### Overview of Young's modulus and bulk modulus in crystals that contain gallium

Below are the Young's modulus and bulk modulus of 10 crystals that contain gallium. All values were calculated with r2SCAN+rVV10 using the unnamed plane-wave code.

```
crystal	Young's modulus (GPa)	bulk modulus (GPa)
AlGaSbAs (R3m)	97.79	65
Al2Ga3InN6 (P31m)	271.39	194
GaAlSb2 (P-4m2)	83.69	57
GaIn3Se3S (Pm)	42.70	29
GaAlN2 (P3m1)	305.67	207
GaAlN2 (P-4m2)	303.26	206
Ga2SeS (P-3m1)	53.07	34
Ga2Te2S (Cc)	40.26	32
YGaInN3 (P3m1)	194.74	191
Ga3InTeSe3 (P3m1)	44.24	29
```

The highest Young's modulus in the table belongs to GaAlN2 (P3m1) (305.67 GPa), the lowest to Ga2Te2S (40.26 GPa). In most cases, the crystals whose Young's modulus is higher also have a higher bulk modulus.

Compared with Ga2Te2S, Ga3InTeSe3 has the higher Young's modulus (44.24 GPa against 40.26 GPa), yet its bulk modulus, at 29 GPa against 32 GPa, is lower. Young's modulus averages 268.76 GPa among the 4 crystals that contain nitrogen and 60.29 GPa among the others.